### Calculated electron affinity, band gap and ionisation energy for films that contain oxygen

Here are calculated electron affinity, band gap and ionisation energy for 10 films that contain oxygen. The calculations were done with PBEsol in VASP.

| crystal | crystal structure | film | electron affinity (eV) | band gap (eV) | ionisation energy (eV) |
|---|---|---|---|---|---|
| CaCdS2O8(010) | Amm2 | 10.4 Å | 3.97 | 3.620 | 7.59 |
| SiGeSn2O8(010) | Cmm2 | 9.6 Å | 6.41 | 0.751 | 7.16 |
| GeO2(001) | rutile | 11.6 Å | 6.25 | 0.677 | 6.93 |
| Th5Si5Se4O16(110) | – | 13 Å, Se at the surface | 3.87 | 1.600 | 5.47 |
| In2Ag3BiO6(010) | C2/m | 10.2 Å | 3.58 | 1.569 | 5.15 |
| GaCuO2(11-20) | P6_3/mmc | 5.9 Å | 4.15 | 0.811 | 4.96 |
| Hf2N2O(100) | C2/m | 11.1 Å | 3.02 | 1.765 | 4.78 |
| Y2SO2(11-20) | P-3m1 | 7.5 Å | 2.01 | 2.568 | 4.57 |
| Mg3Zn2O5(100) | C2/m | 4.3 Å | 4.08 | 0.000 | 4.20 |
| CaO(001) | rock salt | 11.9 Å | 1.06 | 3.045 | 4.11 |

Of all entries, CaCdS2O8(010) has the largest band gap, at 3.620 eV, and Mg3Zn2O5(100) has the smallest, at 0.000 eV. As a rule, the larger the electron affinity, the smaller the band gap, although the trend is not strict. One exception is CaCdS2O8(010): its electron affinity is larger than that of Hf2N2O(100) (3.97 eV against 3.02 eV), yet its band gap is larger (3.620 eV against 1.765 eV).